Density and mean nearest-neighbour distance in crystals that contain nickel

I calculated the density and mean nearest-neighbour distance of 9 crystals that contain nickel with PET-OMAD-S in UPET 0.3.1, and the table below lists the results. The mean atomic mass is not a result of the calculations. It follows directly from the formula.

```
crystal     structure  density (g/cm³)  mean nearest-neighbour distance (Å)  mean atomic mass (u)
InNi2Sn       Heusler            9.629                               2.6987                  87.7
NiPtGe2        Pmn2_1           11.220                               2.4224                  99.8
Ca2Ni6P5       I4/mmm            5.653                               2.3523                  45.2
NiS       zinc blende            4.968                               2.1437                  45.4
YAl3Ni           Pnma            4.440                               2.5207                  45.7
AlNi            P-3m1            5.668                               2.4040                  42.8
Co2NiSi6         Cmmm            5.058                               2.2964                  38.3
Ni2Ge        P6_3/mmc            9.216                               2.3641                  63.3
LuNi2Si2       I4/mmm            8.197                               2.4092                  69.7
```

I see the density and the mean atomic mass rising together in most cases: a crystal with a higher density usually has a higher mean atomic mass. An exception I find is AlNi, whose density (5.668 g/cm³) is higher than that of YAl3Ni (4.440 g/cm³) while its mean atomic mass (42.8 u) is lower than that of YAl3Ni (45.7 u). I find YAl3Ni less dense than AlNi even though its atoms are heavier. This comes from the volume per atom, which is 17.10 Å³ for YAl3Ni and 12.55 Å³ for AlNi.